**Density of states near the Fermi level, Fermi velocity and mean nearest-neighbour distance of elemental crystals**

Listed below are the density of states near the Fermi level, Fermi velocity and mean nearest-neighbour distance of 12 elemental crystals, as calculated using r2SCAN+rVV10 and the VASP code.

```json
[
  {"crystal": "S", "structure": "Pm-3m", "DOS within 0.2 eV of the Fermi level (states/eV per atom)": 0.4, "mean Fermi velocity (×10⁵ m/s)": 15.406, "mean nearest-neighbour distance (Å)": 2.56},
  {"crystal": "Cd", "structure": "hcp", "DOS within 0.2 eV of the Fermi level (states/eV per atom)": 0.2, "mean Fermi velocity (×10⁵ m/s)": 15.062, "mean nearest-neighbour distance (Å)": 2.95},
  {"crystal": "Sb", "structure": "fcc", "DOS within 0.2 eV of the Fermi level (states/eV per atom)": 0.7, "mean Fermi velocity (×10⁵ m/s)": 14.346, "mean nearest-neighbour distance (Å)": 3.36},
  {"crystal": "Cu", "structure": "hcp", "DOS within 0.2 eV of the Fermi level (states/eV per atom)": 0.3, "mean Fermi velocity (×10⁵ m/s)": 10.499, "mean nearest-neighbour distance (Å)": 2.52},
  {"crystal": "Br", "structure": "Immm", "DOS within 0.2 eV of the Fermi level (states/eV per atom)": 0.5, "mean Fermi velocity (×10⁵ m/s)": 8.683, "mean nearest-neighbour distance (Å)": 2.60},
  {"crystal": "Li", "structure": "hcp", "DOS within 0.2 eV of the Fermi level (states/eV per atom)": 0.5, "mean Fermi velocity (×10⁵ m/s)": 8.440, "mean nearest-neighbour distance (Å)": 3.07},
  {"crystal": "Ta", "structure": "fcc", "DOS within 0.2 eV of the Fermi level (states/eV per atom)": 1.1, "mean Fermi velocity (×10⁵ m/s)": 5.899, "mean nearest-neighbour distance (Å)": 2.97},
  {"crystal": "Ir", "structure": "P6_3/mmc", "DOS within 0.2 eV of the Fermi level (states/eV per atom)": 1.0, "mean Fermi velocity (×10⁵ m/s)": 5.852, "mean nearest-neighbour distance (Å)": 2.72},
  {"crystal": "Ir", "structure": "bcc", "DOS within 0.2 eV of the Fermi level (states/eV per atom)": 1.1, "mean Fermi velocity (×10⁵ m/s)": 5.828, "mean nearest-neighbour distance (Å)": 2.68},
  {"crystal": "Ni", "structure": "bcc", "DOS within 0.2 eV of the Fermi level (states/eV per atom)": 1.1, "mean Fermi velocity (×10⁵ m/s)": 3.865, "mean nearest-neighbour distance (Å)": 2.39},
  {"crystal": "Fe", "structure": "hcp", "DOS within 0.2 eV of the Fermi level (states/eV per atom)": 1.2, "mean Fermi velocity (×10⁵ m/s)": 3.829, "mean nearest-neighbour distance (Å)": 2.38},
  {"crystal": "Cr", "structure": "fcc", "DOS within 0.2 eV of the Fermi level (states/eV per atom)": 1.7, "mean Fermi velocity (×10⁵ m/s)": 3.354, "mean nearest-neighbour distance (Å)": 2.53}
]
```

The Fermi velocity ranges from 3.354 ×10⁵ m/s for Cr to 15.406 ×10⁵ m/s for S. As a rule, though not without exceptions, crystals whose Fermi velocity is higher have a lower density of states near the Fermi level. One departure from the trend involves Sb and Br: Sb has the higher Fermi velocity of the two (14.346 ×10⁵ m/s versus 8.683 ×10⁵ m/s) but the higher density of states near the Fermi level (0.7 states/eV per atom versus 0.5 states/eV per atom).